## Crystals of three elements: band gaps

The 11 crystals of three elements in the table come with their band gaps. These are r2SCANh results from VASP 6.6.1. All calculations start from structures relaxed with PBEsol. The column for mean atomic mass comes from the formula alone.

| crystal | structure | mean atomic mass (u) | band gap (eV) |
|---|---|---|---|
| Rb2SnI6 | Fm-3m | 117 | 0.675 |
| AlIn4As5 | Cm | 86 | 1.008 |
| MgCd2Se3 | P3m1 | 81 | 2.127 |
| Zr2TeS3 | R-3m | 68 | 0.216 |
| TiAg4S4 | I-42m | 68 | 2.171 |
| LiZnAs | half-Heusler | 49 | 1.818 |
| HfTiO4 | P-42_1m | 48 | 3.644 |
| WMoO6 | P4mm | 47 | 1.067 |
| ScInN2 | P3m1 | 47 | 2.481 |
| ScAl3N4 | P-43m | 23 | 4.486 |
| NaLiS | P6_3/mmc | 21 | 4.471 |

ScAl3N4 has the largest band gap here (4.486 eV). Zr2TeS3 has the smallest (0.216 eV). Where the band gap is larger, the mean atomic mass is usually lower. TiAg4S4 and WMoO6 go against this tendency. TiAg4S4 has the larger band gap (2.171 eV against 1.067 eV), but its mean atomic mass is higher (68 u against 47 u).